The values of substitution energy, distance to the site's neighbours and change in volume per atom below were calculated, not measured. They cover 10 point defects in crystals that contain germanium and were obtained with LDA in VASP.

| crystal | crystal structure | defect | substitution energy (eV) | mean distance to neighbours (Å) | change in volume (%) |
|---|---|---|---|---|---|
| SiGeSn2O8 | C2/m | Bi-doped, cell of 36 atoms | 3.5 | 2.15 | 2.38 |
| Zn2GeSnO6 | R3 | Au-doped, cell of 40 atoms | 5.1 | 2.13 | 2.26 |
| Si7Ge | R3m | Sb-doped, cell of 32 atoms | 1.0 | 2.55 | 1.20 |
| W2Si3Ge | I4_1md | As-doped, cell of 24 atoms | 1.0 | 2.67 | 0.97 |
| Si5GeN8 | Pm | C-doped, cell of 42 atoms | 4.3 | 1.80 | 0.97 |
| Si3Ge5 | P3m1 | As-doped, cell of 32 atoms | 0.4 | 2.46 | 0.36 |
| SiGe | P3m1 | As-doped, cell of 24 atoms | 0.5 | 2.46 | −0.01 |
| ZnGeN2 | R3m | C-doped, cell of 28 atoms | 1.8 | 1.95 | −0.18 |
| Ge3Sn | Pmn2_1 | Al-doped, cell of 32 atoms | 0.0 | 2.46 | −1.41 |
| Ge5Sn | P3m1 | Ga-doped, cell of 24 atoms | −0.3 | 2.41 | −2.35 |

Sorting by the substitution energy roughly sorts the crystals by the change in volume per atom as well, in the same direction. C-doped ZnGeN2 and As-doped Si3Ge5 go against the tendency. The substitution energy is higher for C-doped ZnGeN2, at 1.8 eV against 0.4 eV. Its change in volume per atom is still smaller, at −0.18 % against 0.36 %. The mean change in volume per atom is 0.98 % among the 6 crystals that contain silicon. It is −0.42 % among the others. The largest change in volume per atom belongs to Bi-doped SiGeSn2O8. The smallest belongs to Ga-doped Ge5Sn.

The defect energies refer to the pure elements as the source and sink of atoms. The defects carry no charge.